## Surface energy, ionisation energy, minimum direct gap and electron affinity of films that contain chlorine

Here are 12 films that contain chlorine. For each I give the surface energy, ionisation energy, minimum direct gap and electron affinity as I calculated them at the PBE level with Quantum ESPRESSO.

| crystal | crystal structure | film | surface energy (J/m²) | ionisation energy (eV) | minimum direct gap (eV) | electron affinity (eV) |
|---|---|---|---|---|---|---|
| BaClF(100) | P4/nmm | 4.4 Å | 0.27 | 7.4 | 5.652 | 1.818 |
| CsClO4(001) | F-43m | 16.2 Å | 0.05 | 7.0 | 5.268 | 1.740 |
| Sr2ClF3(11-20) | R3m | 4.2 Å | 0.37 | 6.7 | 5.076 | 1.659 |
| K2NaCl3(110) | I4/mmm | 6.2 Å | 0.10 | 6.3 | 4.822 | 1.484 |
| BaBrCl(100) | P4/nmm | 7.4 Å | 0.19 | 7.1 | 4.773 | 2.361 |
| K3BrCl2(11-20) | P-6m2 | 4.5 Å | 0.18 | 6.4 | 4.589 | 1.812 |
| NaCl(110) | rock salt | 18.1 Å | 0.32 | 6.3 | 4.324 | 1.948 |
| Rb2BrCl(110) | P4/mmm | 5.8 Å | 0.15 | 5.4 | 3.881 | 1.545 |
| Cs2BrCl(010) | C2/m | 12.8 Å | 0.17 | 5.3 | 3.819 | 1.449 |
| Pb2ClOF(110) | Cmme | 8.0 Å | 0.35 | 5.5 | 2.542 | 2.982 |
| AgCl(001) | rock salt | 5.6 Å | 0.11 | 5.8 | 2.297 | 4.429 |
| GaCuAsCl(010) | Cc | 7.9 Å | 0.16 | 4.9 | 1.209 | 3.739 |

There is no pattern I can make out linking ionisation energy to surface energy for these crystals. I averaged the surface energy separately: 0.33 J/m² for the 3 crystals that contain fluorine, and 0.16 J/m² for the rest. CsClO4(001) and BaBrCl(100) have nearly the same ionisation energy (7.0 eV and 7.1 eV), but their surface energies differ clearly: 0.05 J/m² and 0.19 J/m².